This table collects calculated Debye temperature and shear modulus for 10 crystals that contain selenium. All values come from rev-vdW-DF2 calculations carried out in CP2K.

```
crystal       structure  elastic Debye temperature (K)  shear modulus (GPa)
Hg2SeS            P-4m2                          134.9                 11.1
BaSe3              Cmcm                          137.4                  8.1
Hg5Te4Se         I4/mmm                          156.4                 19.0
Sn2Pb2TeSe2S     P4/mmm                          211.8                 26.5
Cd2TeSe          P4/mmm                          212.3                 24.6
Sn5Te4Se         I4/mmm                          220.3                 27.4
Sn2TeSe          P4/mmm                          220.5                 26.1
GeSe                R3m                          253.7                 25.9
Ge4SeS3             R3m                          286.3                 25.9
WSe2               Pa-3                          289.3                 52.3
```

As a rule, though not without exceptions, the crystals whose Debye temperature is higher also have the higher shear modulus. Compared with Sn5Te4Se, Ge4SeS3 has the higher Debye temperature (286.3 K against 220.3 K) and yet the lower shear modulus (25.9 GPa against 27.4 GPa). Another exception concerns GeSe and Sn2Pb2TeSe2S. Of the two, GeSe has the higher Debye temperature, 253.7 K as opposed to 211.8 K, whereas its shear modulus is lower: 25.9 GPa for GeSe and 26.5 GPa for Sn2Pb2TeSe2S. In this table the highest shear modulus belongs to WSe2 (52.3 GPa) and the lowest to BaSe3 (8.1 GPa).